## Calculated distance to the site's neighbours, maximum atomic spin moment, gap between filled and empty levels and change in volume per atom of point defects in crystals that contain copper

The table below gives the distance to the site's neighbours, maximum atomic spin moment, gap between filled and empty levels and change in volume per atom of 8 point defects in crystals that contain copper, calculated with HISS in the unnamed code.

| crystal | crystal structure | defect | mean distance to neighbours (Å) | max. spin moment of an atom (μB) | gap between filled and empty levels (eV) | change in volume (%) |
|---|---|---|---|---|---|---|
| YCuO2 | R-3m | Ti-doped, cell of 28 atoms | 2.1053 | 0.811 | 3.65 | -3.3 |
| CuInS2 | I-42d | W-doped, cell of 40 atoms | 2.3319 | 0.629 | 0.94 | -0.9 |
| Cu2ZnSnS4 | I-4 | Ta-doped, cell of 32 atoms | 2.3484 | 0.588 | 1.23 | -0.4 |
| Cu2ZnSnSe4 | I-42m | Nb-doped, cell of 40 atoms | 2.4766 | 0.759 | 1.46 | -0.3 |
| Ba2CuO2F | R-3m | Mg-doped, cell of 42 atoms | 1.8648 | 0.045 | 0.71 | 0.8 |
| Cu3PSe4 | I-42m | Mo-doped, cell of 40 atoms | 2.3641 | 0.908 | 1.06 | 1.0 |
| GaCuSe2 | I-42d | Cr-doped, cell of 32 atoms | 2.5574 | 4.181 | 1.27 | 1.4 |
| CuCSN | R3m | 6.25% Cd | 2.3259 | 0.214 | 1.44 | 3.5 |

At 2.5574 Å, the distance to the site's neighbours of Cr-doped GaCuSe2 is the largest in the table. That of Mg-doped Ba2CuO2F, at 1.8648 Å, is the smallest. Crystals with a larger distance to the site's neighbours tend, on the whole, to have a larger maximum atomic spin moment as well. This does not hold for Ta-doped Cu2ZnSnS4 and Ti-doped YCuO2. The distance to the site's neighbours of Ta-doped Cu2ZnSnS4 is larger, at 2.3484 Å against 2.1053 Å, but its maximum atomic spin moment is smaller, at 0.588 μB against 0.811 μB.